We look at 14 crystals of space group Cm that contain sulfur in this table. The volumes per atom were calculated with PBE, using VASP. The mean atomic mass is listed for comparison. It is worked out from the formula alone.

```
crystal         mean atomic mass (u)  volume per atom (Å³)
CsKH4SO5                       24.01                15.991
TiSiSN2                        27.21                14.667
Mg4ZnCd3Se3S5                  56.07                25.127
ZnFeSeS                        58.06                21.018
CdZnS2                         60.48                22.956
MgSn4Se2S3                     75.33                25.278
Ge6Sn3Te3Se4S2                 86.37                26.357
Cd5Te2Se2S                    100.73                31.412
Sn2Pb3SeS4                    106.62                26.885
Tl3SeS2N                      110.03                26.516
Tl3AsSeS2                     118.74                30.047
Cd3Pb3Te3SeS2                 123.73                28.216
CsRbAu6S4                     127.37                30.659
Hg2TeS                        140.21                31.742
```

Crystals with a larger volume per atom tend to have a higher mean atomic mass as well. Compare Cd5Te2Se2S with Cd3Pb3Te3SeS2. The volume per atom is 31.412 Å³ for Cd5Te2Se2S and 28.216 Å³ for Cd3Pb3Te3SeS2. By the tendency, you would expect the opposite of what we find: the mean atomic mass of Cd5Te2Se2S is lower, 100.73 u against 123.73 u. The mean volume per atom is 29.432 Å³ for the 4 crystals that contain tellurium. It is 23.914 Å³ for all the others. With PBE, volumes usually come out slightly above measured values, and densities slightly below.